**Crystals that contain oxygen: net spin moments per atom**

The net spin moments per atom of 12 crystals that contain oxygen were calculated with PBEsol. The program was the unnamed code. The results are in the table. The mean atomic mass needs no calculation of the crystal. The formula is enough.

```
crystal                    net moment per atom (μB)  mean atomic mass (u)
Mg2CuHg3O6 (C2/m)                              0.08                  67.5
KEuHfNbO6 (P4_2/mmc)                           0.69                  55.8
KLaTaFeO6 (P4mm)                               0.34                  51.1
BaY2NiO5 (Immm)                                0.14                  50.4
HfTi2WO8 (Cmmm)                                0.10                  48.8
BaLaFe2O6 (R32)                                0.65                  48.4
SrRuO3 (cubic perovskite)                      0.29                  47.3
Cr2CdO4 (spinel)                               0.86                  40.1
Cu2As2O7 (C2/m)                                0.16                  35.4
V3MoO8 (C2/m)                                  0.32                  31.4
LiNbVO4 (P4_322)                               0.42                  30.7
LiNiO2 (R-3m)                                  0.25                  24.4
```

The mean atomic mass and the net spin moment per atom show no clear relation in this table.